### Calculated change in volume per atom and distance to the site's neighbours for point defects in crystals that contain aluminium

The values in the table were obtained from PET-OMat-S calculations in UPET 0.3.1 and cover the change in volume per atom and distance to the site's neighbours of 8 point defects in crystals that contain aluminium.

```
crystal,crystal structure,defect,change in volume (%),mean distance to neighbours (Å)
AlRu2Mo,Heusler,"W-doped, cell of 32 atoms",0.105,2.631
AlCoCu,P3m1,25% Pt,2.413,2.651
KNaAl2Ge2,P4mm,12.5% Si,-0.639,2.577
GaAlAs2,R3m,"Cd-doped, cell of 28 atoms",1.472,2.628
Al2O3,C2/m,"Zr-doped, cell of 30 atoms",2.847,1.959
Al2CoIr,P4/mmm,25% Ga,0.818,2.725
Al6CoNi,P-6m2,16.7% Zn,-0.956,2.403
NbAl3Pt2,Pmc2_1,12.5% Pd,0.246,2.766
```

Zr-doped Al2O3 gave the largest change in volume per atom of all the crystals listed (2.847 %), and Al6CoNi with 16.7% Zn gave the smallest change in volume per atom (−0.956 %). The values did not reveal any clear link between the change in volume per atom and the distance to the site's neighbours.